**Table of change in volume per atom, distance to the site's neighbours and density of states near the Fermi level: point defects in crystals that contain hafnium**

This table holds calculated change in volume per atom, distance to the site's neighbours and density of states near the Fermi level for 9 point defects in crystals that contain hafnium. The calculations were done in Quantum ESPRESSO 7.5 at the PBE level.

```
crystal,crystal structure,defect,change in volume (%),mean distance to neighbours (Å),DOS within 0.4 eV of the Fermi level (states/eV per atom)
ZrHf,WC type,12.5% Ta,-1.280,3.1474,1.08
HfRh3,Cu3Au type,"Mo-doped, cell of 32 atoms",-0.926,2.7288,0.83
HfTiNbC3,P3m1,11.1% Zr,0.137,2.3021,0.27
ZrHf2TiN4,Cmmm,25% O,0.551,2.3209,0.39
Hf4C3N,R-3m,"B-doped, cell of 32 atoms",0.642,2.3383,0.15
HfTi2N3,Immm,16.7% C,0.968,2.1667,0.37
Hf5Al2C3,R-3m,16.7% B,1.251,2.3502,0.36
ZrHf3Ti2N6,Pm,"S-doped, cell of 24 atoms",4.235,2.4398,0.37
HfCo2Si2,I4/mmm,25% In,9.103,2.4844,0.68
```

Of the crystals in the table, ZrHf with 12.5% Ta has the largest distance to the site's neighbours (3.1474 Å) and HfTi2N3 with 16.7% C the smallest (2.1667 Å). There is a tendency for the density of states near the Fermi level to be higher when the distance to the site's neighbours is larger. The tendency does not hold for B-doped Hf4C3N and HfTi2N3 with 16.7% C. With 2.3383 Å against 2.1667 Å, B-doped Hf4C3N has the larger distance to the site's neighbours, but with 0.15 states/eV per atom against 0.37 states/eV per atom, its density of states near the Fermi level is lower. The mean distance to the site's neighbours is 2.3074 Å for the 4 crystals that contain titanium and 2.6098 Å for all others.